The table lists 19 films that contain silicon with their electron affinity and band gap, calculated with r2SCAN in the unnamed plane-wave code.

| crystal | crystal structure | film | electron affinity (eV) | band gap (eV) |
|---|---|---|---|---|
| Mg2Si(311) | antifluorite | 22.9 Å | 3.608 | 0.2 |
| CeCo2Si2(100) | I4/mmm | 3.9 Å | 3.884 | 0.2 |
| Sr3SiO(100) | Pnma | 10.6 Å | 1.608 | 0.3 |
| Cu2SiSe3(010) | Cc | 11.6 Å | 4.804 | 0.5 |
| Si3Ge4C(11-20) | R3m | 3.7 Å | 4.300 | 0.8 |
| TiSiC2(11-20) | P3m1 | 8.0 Å | 3.325 | 0.9 |
| Ag2SiTe3(010) | Cmc2_1 | 7.6 Å | 4.043 | 1.3 |
| Si2Ge3Sn(11-20) | P3m1 | 8.1 Å, H-capped | 3.255 | 1.4 |
| Si2GeSn(11-20) | R3m | 6.1 Å, H-capped | 3.241 | 1.6 |
| Si3Sn(11-20) | R3m | 6.1 Å, H-capped | 3.281 | 1.7 |
| Mg2ZnSi3N6(010) | Cm | 9.2 Å | 3.073 | 1.8 |
| MgSiN2(11-20) | P3m1 | 6.2 Å | 2.785 | 2.3 |
| Si2N2O(010) | Cmc2_1 | 5.5 Å | 3.391 | 3.2 |
| SnSiO4(100) | P-42_1m | 4.5 Å | 4.907 | 3.4 |
| ZnSiO3(11-20) | R-3 | 7.1 Å | 3.747 | 3.5 |
| MgSiO3(001) | C2/m | 5.6 Å | 3.060 | 3.6 |
| SiGeO4(100) | Cmmm | 12.3 Å | 4.704 | 3.7 |
| Y2Si2O7(110) | C2/m | 10.8 Å | 1.660 | 4.9 |
| SiO2(110) | rutile | 12.0 Å | 3.456 | 4.9 |

No tendency linking the band gap to the electron affinity can be made out from these values.